## Films with (0001) faces and their computed mean nearest-neighbour distance and work function

Calculations with PBE in Quantum ESPRESSO 7.5 supply the mean nearest-neighbour distance and work function of 10 films with (0001) faces, and the table collects the results.

| crystal | crystal structure | film | mean nearest-neighbour distance (Å) | work function (eV) |
|---|---|---|---|---|
| Ag2Au(0001) | CdI2 type | 7.2 Å | 2.930 | 4.619 |
| NbSi2(0001) | P6_422 | 6.6 Å | 2.594 | 4.067 |
| TiNi3(0001) | P6_3/mmc | 18.7 Å | 2.493 | 4.953 |
| In2Ag(0001) | – | 7 Å, In at the surface | 2.917 | 3.649 |
| In(0001) | P6_3/mmc | 8.3 Å | 3.355 | 3.912 |
| WSn2(0001) | P6_222 | 12.5 Å | 2.805 | 4.194 |
| Zn(0001) | hcp | 7.4 Å | 2.625 | 4.226 |
| LaSc2(0001) | – | 9 Å, Sc at the surface | 3.437 | 3.288 |
| Ru(0001) | hcp | 6.4 Å | 2.597 | 4.965 |
| Ge4Cl(0001) | – | 13 Å, H-capped, Cl at the surface | 2.363 | 5.892 |

The two ends of the table in mean nearest-neighbour distance are LaSc2(0001), with 3.437 Å, and Ge4Cl(0001), with 2.363 Å, the former having the largest mean nearest-neighbour distance and the latter the smallest mean nearest-neighbour distance. On the whole, the work function and the mean nearest-neighbour distance move in opposite directions: where the work function is larger, the mean nearest-neighbour distance is mostly smaller, with some exceptions. A counterexample is provided by Ag2Au(0001), whose work function of 4.619 eV is larger than the 4.067 eV of NbSi2(0001), while its mean nearest-neighbour distance (2.930 Å) is nevertheless larger than the 2.594 Å of NbSi2(0001).